# Point defects in crystals that contain selenium and their distance to the site's neighbours and change in volume per atom

The table lists distance to the site's neighbours and change in volume per atom for 10 point defects in crystals that contain selenium. All values were calculated with SevenNet-l3i5 in SevenNet.

| crystal | crystal structure | defect | mean distance to neighbours (Å) | change in volume (%) |
|---|---|---|---|---|
| Zr2Sn2SeS7 | Cm | P-doped, cell of 24 atoms | 2.616 | 0.161 |
| SnPb2Se3 | P-3m1 | Bi-doped, cell of 24 atoms | 3.021 | 0.613 |
| ZnCdSeS | Pmm2 | 12.5% Al, +2% biaxial strain in the (010) plane | 2.389 | −0.086 |
| ZnSe | wurtzite | S-doped, cell of 36 atoms | 2.388 | −0.821 |
| ZnCd3SeS3 | Pm | Li-doped, cell of 32 atoms | 2.497 | 0.427 |
| Bi2SeO2 | I4/mmm | Mo-doped, cell of 25 atoms | 2.234 | −2.052 |
| Cr4InCuSe8 | F-43m | Cl-doped, cell of 28 atoms | 2.708 | 1.369 |
| Zn3Hg3TeSe5 | P3m1 | 20% Bi | 2.909 | 3.380 |
| Pb3SeS2 | I4/mmm | As-doped, cell of 30 atoms | 3.023 | 0.224 |
| Cu2HgSiSe4 | I-4 | Al-doped, cell of 32 atoms | 2.428 | 0.432 |

The largest change in volume per atom in the table belongs to Zn3Hg3TeSe5 with 20% Bi, at 3.380 %, and the smallest to Mo-doped Bi2SeO2, at −2.052 %. On the whole, change in volume per atom follows distance to the site's neighbours: where the distance to the site's neighbours is larger, the change in volume per atom tends to be larger. Compare As-doped Pb3SeS2 with Cl-doped Cr4InCuSe8. As-doped Pb3SeS2 has the larger distance to the site's neighbours, 3.023 Å against 2.708 Å, and still its change in volume per atom of 0.224 % is smaller than the 1.369 % of Cl-doped Cr4InCuSe8.